Calculated minimum direct gaps of crystals that contain strontium

For 6 crystals that contain strontium we compute the minimum direct gaps with GLLB-SC in GPAW. The table gives the values. The structures come from a prior relaxation with PBE+D3(BJ). The column for the mean atomic mass follows from each formula and needs no calculation.

| crystal | mean atomic mass (u) | minimum direct gap (eV) |
|---|---|---|
| SrPbPI (Pmm2) | 113 | 1.91 |
| Sr2SnPbF8 (P4mm) | 54 | 5.63 |
| SrZrBr2O2 (P4mm) | 62 | 4.81 |
| SrPbAsBr (Pmm2) | 112 | 2.01 |
| SrH4O3 (Pmc2_1) | 17 | 8.43 |
| SrPbAsI (Pmm2) | 124 | 1.92 |

Among the crystals, SrH4O3 reaches the largest minimum direct gap with 8.43 eV, while SrPbPI shows the smallest minimum direct gap with 1.91 eV. Sorting by mean atomic mass, we find that the minimum direct gap mostly falls as the mean atomic mass rises. SrPbAsI departs from this tendency. Its mean atomic mass is higher than that of SrPbPI (124 u against 113 u), but its minimum direct gap is larger (1.92 eV against 1.91 eV).